We calculated densities for 9 crystals of two elements. The method was LAK. The program was VASP. The results are listed below. The mean atomic mass follows directly from the formula of each crystal.

```
crystal	structure	mean atomic mass (u)	density (g/cm³)
HoBi	CsCl type	186.95	9.714
PbSe	rock salt	143.09	7.517
CdTe	zinc blende	120.00	5.303
EuS	rock salt	92.01	5.782
PdGe	CsCl type	89.53	8.977
ZnSe	zinc blende	72.18	5.036
FeSi2	P4/mmm	37.34	4.984
LaH3	Fm-3m	35.48	5.256
MgSi	Cmcm	26.20	2.568
```

The density ranges from 2.568 g/cm³ for MgSi to 9.714 g/cm³ for HoBi. The mean atomic masses mostly follow the densities. A crystal with a higher density usually has a higher mean atomic mass. Compare PdGe with CdTe. The density of PdGe, 8.977 g/cm³, is higher than the 5.303 g/cm³ of CdTe. The mean atomic mass of PdGe, 89.53 u, is lower than the 120.00 u of CdTe. This goes against the tendency. Of the two, CdTe has heavier atoms. It is still the less dense crystal. Its atoms take up more room, at 37.6 Å³ per atom against 16.6 Å³ for PdGe. Density is mean atomic mass divided by volume per atom, so this explains the difference. Compare CdTe with LaH3. Their densities nearly match, at 5.303 g/cm³ and 5.256 g/cm³. Their mean atomic masses do not, at 120.00 u and 35.48 u.